Below are minimum optical phonon frequency and maximum zone-centre phonon frequency without LO shift for 10 crystals of four elements. These are calculated values, obtained with PET-OMat-S in UPET. The atomic mass column is taken from the formula. It was not calculated.

| crystal | structure | min. optical phonon at Γ (cm⁻¹) | mean atomic mass (u) | max. phonon at Γ, no LO shift (cm⁻¹) |
|---|---|---|---|---|
| Sc2VS4Cl2 | I4/mmm | -87.4 | 37.78 | 378.4 |
| TiAlCoMo | Pmmm | 104.0 | 57.43 | 383.0 |
| Fe2CoPtB2 | Pma2 | -125.2 | 64.55 | 524.1 |
| TiRuBi2O6 | Pmm2 | -174.5 | 66.29 | 669.2 |
| Ga2BSbAs2 | Cm | 63.3 | 70.31 | 572.2 |
| GaSbAsP | Pmm2 | 63.4 | 74.34 | 289.9 |
| NiPtSiGe | P2_1 | 56.4 | 88.62 | 355.7 |
| CdSnPbS3 | P3m1 | 43.9 | 89.08 | 227.6 |
| MnInNiAu | F-43m | 86.4 | 106.36 | 163.9 |
| Ba3Mg2Hf3Bi10 | Amm2 | -36.1 | 171.44 | 197.4 |

The highest maximum zone-centre phonon frequency without LO shift is found for TiRuBi2O6, with 669.2 cm⁻¹. The lowest is found for MnInNiAu, with 163.9 cm⁻¹. The mean atomic mass and the maximum zone-centre phonon frequency without LO shift tend to move in opposite directions in this table. Compare TiRuBi2O6 with Sc2VS4Cl2. The mean atomic mass is 66.29 u for TiRuBi2O6 and 37.78 u for Sc2VS4Cl2. The maximum zone-centre phonon frequency without LO shift is 669.2 cm⁻¹ for TiRuBi2O6 and 378.4 cm⁻¹ for Sc2VS4Cl2, so TiRuBi2O6 has the higher maximum zone-centre phonon frequency without LO shift despite its higher mean atomic mass. Negative values in the table stand for imaginary phonon frequencies. An imaginary frequency means that the structure is not stable in this form.